I calculated the effective hole mass and band gap for 11 crystals that contain lithium with PBE, using CP2K, and list the results below. I took the structures from an earlier relaxation at the PBEsol level.

```
crystal     structure  hole mass (mₑ)  band gap (eV)
Li2TaNbSe6         R3           0.488          0.370
Li2WSnS6           R3           0.449          0.611
KLiNb2Se4       P-3m1           0.599          0.654
Li2SnO2         P-3m1           0.940          0.841
Li4ScNbN4        P2/m           0.490          0.956
NaLiS2          P-6m2           1.487          1.145
Li2TaNbO6      P4/mmm           1.697          1.562
CaLi2Ta2O7     I4/mmm           1.597          2.188
LiNbO3           R-3c           1.830          2.548
LiTa3O8          Pmmn           2.404          3.109
Li2SeO4          Cmcm           2.353          3.541
```

As a rule, a larger effective hole mass goes with a larger band gap in this table, with some exceptions. Li2TaNbSe6 and Li2WSnS6 go against this: Li2TaNbSe6 has the larger effective hole mass of the two (0.488 mₑ against 0.449 mₑ), yet its band gap is smaller (0.370 eV against 0.611 eV). Averaged over the 6 crystals that contain oxygen, the effective hole mass is 1.804 mₑ. For the rest it is 0.703 mₑ. I find the largest value of effective hole mass for LiTa3O8, 2.404 mₑ, and the smallest for Li2WSnS6, 0.449 mₑ.